For 12 crystals of three elements, the densities of states near the Fermi level given below were obtained from AM05 calculations performed with SIESTA. The structures entering these calculations had been optimized with PBEsol. Unlike the other columns, the mean atomic mass is determined by the formula alone and is not a result of the calculations.

```
crystal           structure  DOS within 0.2 eV of the Fermi level (states/eV per atom)  mean atomic mass (u)
Ta3Nb3Ga2              Pmm2                                                       1.34                120.13
ScZnCu                 Cmcm                                                       0.56                 57.96
ZnCdSi                 Fmmm                                                       0.42                 68.62
YGaSn                 P-62m                                                       0.39                 92.45
GaInSb2                  Cm                                                       0.37                107.02
YRu2P2               I4/mmm                                                       0.36                 70.60
MoSiC2               P6_3mc                                                       0.35                 37.01
Zr5Al2C3               R-3m                                                       0.31                 54.61
Zr3CN2                P-3m1                                                       0.29                 52.28
CaNiCl3    cubic perovskite                                                       0.28                 41.02
MgZrH3                 Cmcm                                                       0.26                 23.71
CaNiH3     cubic perovskite                                                       0.16                 20.36
```

For most of the crystals, a higher mean atomic mass goes together with a higher density of states near the Fermi level. An exception is GaInSb2: its mean atomic mass (107.02 u) is higher than that of ScZnCu (57.96 u), yet its density of states near the Fermi level (0.37 states/eV per atom) is lower than that of ScZnCu (0.56 states/eV per atom). Another departure concerns Zr3CN2, whose mean atomic mass of 52.28 u exceeds the 37.01 u of MoSiC2, while its density of states near the Fermi level of 0.29 states/eV per atom is lower than the 0.35 states/eV per atom obtained for MoSiC2.